### Results for germanium vacancies: maximum shift of a host atom and outward shift of the neighbours

Below are calculated values for 10 germanium vacancies. The table gives the maximum shift of a host atom and outward shift of the neighbours, computed with PBEsol in GPAW 26.7.0.

```
crystal       crystal structure                                                                               defect  max. shift of a host atom (Å)  mean outward shift of neighbours (Å)
Si3Ge2                      R3m                                 Ge vacancy (next to 1 Ge and 3 Si), cell of 29 atoms                           2.24                                -0.599
Si6GeSn                      Pm                                                         Ge vacancy, cell of 31 atoms                           1.26                                -0.431
Si2Ge                      C2/m                  Ge vacancy, −3% biaxial strain in the (001) plane, cell of 35 atoms                           0.54                                -0.392
Si2Ge3                     R-3m                                          Ge vacancy (next to 4 Si), cell of 29 atoms                           0.66                                -0.371
Si3Ge13                      Cm                                          Ge vacancy (site 1 of 10), cell of 31 atoms                           0.39                                -0.282
Si5Ge3                     Pmm2  Ge vacancy (site 1 of 2), +1.5% biaxial strain in the (001) plane, cell of 31 atoms                           0.29                                -0.249
Si7Ge9                       Pm                                           Ge vacancy (site 5 of 9), cell of 31 atoms                           0.41                                -0.229
Nb2Mo2Si5Ge3               Amm2                                           Ge vacancy (site 3 of 3), cell of 35 atoms                           0.07                                -0.006
Si3Ge3N8                     C2                                           Ge vacancy (site 1 of 2), cell of 27 atoms                           0.15                                 0.056
Ge3C                     P6_3mc                                           Ge vacancy (next to 1 C), cell of 31 atoms                           0.53                                 0.062
```

- Crystals with a larger outward shift of the neighbours mostly have a smaller maximum shift of a host atom.
- An exception to the trend: the Ge vacancy in Ge3C has a larger outward shift of the neighbours than the Ge vacancy in Si5Ge3 (0.062 Å against -0.249 Å), but a larger maximum shift of a host atom (0.53 Å against 0.29 Å).
- The maximum shift of a host atom is largest for the Ge vacancy in Si3Ge2 (2.24 Å) and smallest for the Ge vacancy in Nb2Mo2Si5Ge3 (0.07 Å).